## Formation energy, density, volume per atom and density of states near the Fermi level in a set of crystals that contain arsenic

The table below lists the formation energy, density, volume per atom and density of states near the Fermi level of 15 crystals that contain arsenic, all calculated with PBEsol in VASP.

```
crystal     structure  formation energy (eV/atom)  density (g/cm³)  volume per atom (Å³)  DOS within 0.2 eV of the Fermi level (states/eV per atom)
Al3InAsN3        P3m1                       -0.60            4.561                14.232                                                      0.115
Ga4AsN3          P3m1                       -0.29            5.980                13.739                                                      0.162
Y2AlAs3         P-6m2                       -0.93            5.294                22.456                                                      0.205
SrTiNiAs2       I-4m2                       -0.91            5.824                19.618                                                      0.231
Zn6Sb3As         R-3m                        0.15            5.983                23.106                                                      0.275
ZrAs         P6_3/mmc                       -1.22            6.926                19.916                                                      0.302
Be4CuAs3        P-6m2                        0.37            4.695                14.341                                                      0.334
Ga2SbAs3         P3m1                       -0.02            5.179                25.968                                                      0.338
BaAg2AsP         I4mm                       -0.48            7.047                21.629                                                      0.370
ScAl2GaAs4     I4/mmm                       -0.38            5.114                19.008                                                      0.400
Sn6BiAs           R3m                        0.00            7.562                27.343                                                      0.435
Ga3AsP2         P-3m1                       -0.06            5.567                17.203                                                      0.439
GaInAs2          Pmmn                        0.02            5.672                24.474                                                      0.554
MnAs         P6_3/mmc                        0.10            5.757                18.729                                                      0.970
Ce2AsO2        I4/mmm                       -2.73            7.219                17.810                                                      1.713
```

Between the formation energy and the density of states near the Fermi level there is no clear relation in this table. The highest formation energy in the table belongs to Be4CuAs3, at 0.37 eV/atom, and the lowest to Ce2AsO2, at -2.73 eV/atom.